This table gives calculated volume per atom and maximum atomic spin moment of 14 crystals that contain manganese. The calculations were done with PBE+U in VASP 6.6.1. The mean atomic mass is not a calculated result. It follows from the chemical formula.

| crystal | structure | mean atomic mass (u) | volume per atom (Å³) | max. spin moment of an atom (μB) |
|---|---|---|---|---|
| EuMnSi | Pnma | 78.33 | 22.9 | 6.72 |
| Ta2MnO7 | Cm | 52.88 | 13.4 | 3.28 |
| Sr2MnIrO6 | P2_1/c | 51.84 | 13.1 | 4.43 |
| MnSn2O4 | spinel | 50.91 | 14.9 | 4.59 |
| Sr2MnInO5 | Ima2 | 47.22 | 14.4 | 3.74 |
| Sr3MnO4F | Cc | 44.53 | 15.4 | 3.71 |
| Mn5SbO8 | R-3m | 37.46 | 12.6 | 4.57 |
| BaLiMnF6 | Cc | 34.80 | 15.5 | 3.82 |
| Mn2CrAs2O9 | Iba2 | 32.55 | 15.7 | 4.61 |
| K3MnCu2F9 | P4/mmm | 31.35 | 14.2 | 4.55 |
| CaMnCrO4 | Pmn2_1 | 30.14 | 12.4 | 3.83 |
| Ca3Mn2O6 | R-3c | 29.65 | 12.1 | 4.53 |
| Ca3MnFe2O8 | P2_1 | 29.63 | 12.0 | 4.24 |
| RbLiMnF6 | Imma | 29.04 | 15.2 | 3.14 |

No consistent trend connects the maximum atomic spin moments to the mean atomic masses in this set. No crystal in the table exceeds the maximum atomic spin moment of EuMnSi, 6.72 μB, and none falls below that of RbLiMnF6, 3.14 μB.